# Calculated ionisation energy and band gap for films with (10-10) faces

Here we collect 10 films with (10-10) faces. For each, the ionisation energy and band gap were calculated with HSE06, using VASP 6.6.1. We take the crystal structures as relaxed earlier with PBE.

| crystal | crystal structure | film | ionisation energy (eV) | band gap (eV) |
|---|---|---|---|---|
| Y2Sc4Al3N9(10-10) | – | 8 Å, Y at the surface | 3.5 | 1.120 |
| ScAlN2(10-10) | R-3m | 4.4 Å | 4.0 | 1.016 |
| NaS(10-10) | P-62m | 17.7 Å | 4.4 | 1.502 |
| InSb(10-10) | wurtzite | 16.1 Å | 4.9 | 0.827 |
| PbS(10-10) | P6_3mc | 14.2 Å | 5.1 | 1.122 |
| Si(10-10) | R-3 | 6.1 Å, H-capped | 5.5 | 2.184 |
| HgS(10-10) | P6_3mc | 3.7 Å | 6.0 | 1.452 |
| CdZnS2(10-10) | P6_3mc | 3.5 Å | 6.4 | 3.136 |
| Cd2SeS(10-10) | – | 8 Å, S at the surface | 6.6 | 2.417 |
| LiCl(10-10) | wurtzite | 3.4 Å | 8.6 | 7.236 |

Among these crystals, LiCl(10-10) has the highest ionisation energy, at 8.6 eV, and Y2Sc4Al3N9(10-10) the lowest ionisation energy, at 3.5 eV. Crystals with a larger band gap mostly have a higher ionisation energy as well, although this is a tendency rather than a strict rule.

An exception appears with Y2Sc4Al3N9(10-10) and InSb(10-10). The ionisation energy of Y2Sc4Al3N9(10-10) is lower (3.5 eV, against 4.9 eV for InSb(10-10)), even though Y2Sc4Al3N9(10-10) has the larger band gap (1.120 eV, against 0.827 eV). We see the same kind of departure when comparing NaS(10-10) with PbS(10-10). Here NaS(10-10) has the larger band gap, 1.502 eV as opposed to 1.122 eV, and yet its ionisation energy (4.4 eV) is lower than that of PbS(10-10) (5.1 eV).